This report covers 9 films with (10-10) faces. For each of them I calculated the band gap, electron affinity and ionisation energy with PBEsol in GPAW 26.7.0, and the table gives the values. The crystal structures used here had already been relaxed with PBE before I ran these calculations.

| crystal | crystal structure | film | band gap (eV) | electron affinity (eV) | ionisation energy (eV) |
|---|---|---|---|---|---|
| GaAs(10-10) | wurtzite | 14.0 Å | 0.70 | 4.224 | 4.93 |
| CdTe(10-10) | wurtzite | 12.1 Å | 1.20 | 4.173 | 5.37 |
| CuCl(10-10) | wurtzite | 16.6 Å | 0.57 | 3.936 | 4.51 |
| Si(10-10) | P6_3/mmc | 16.7 Å, H-capped | 0.53 | 3.901 | 4.43 |
| MgTe(10-10) | wurtzite | 12.0 Å | 2.32 | 3.627 | 5.95 |
| LiMgP(10-10) | P-62m | 17.0 Å | 0.36 | 3.510 | 3.87 |
| Sc2GaN3(10-10) | P-3m1 | 5.5 Å | 2.01 | 3.415 | 5.42 |
| CsTlI2(10-10) | P-3m1 | 18.0 Å | 2.75 | 2.819 | 5.57 |
| CsInI2(10-10) | P-3m1 | 13.4 Å | 2.40 | 2.776 | 5.18 |

Broadly, a crystal with a larger band gap also has a higher ionisation energy in these results. The trend does not hold for CsInI2(10-10) and Sc2GaN3(10-10). Although the band gap of CsInI2(10-10) is larger (2.40 eV compared with 2.01 eV), its ionisation energy of 5.18 eV is lower than the 5.42 eV of Sc2GaN3(10-10). Of the crystals in the table, MgTe(10-10) has the highest ionisation energy (5.95 eV) and LiMgP(10-10) the lowest ionisation energy (3.87 eV).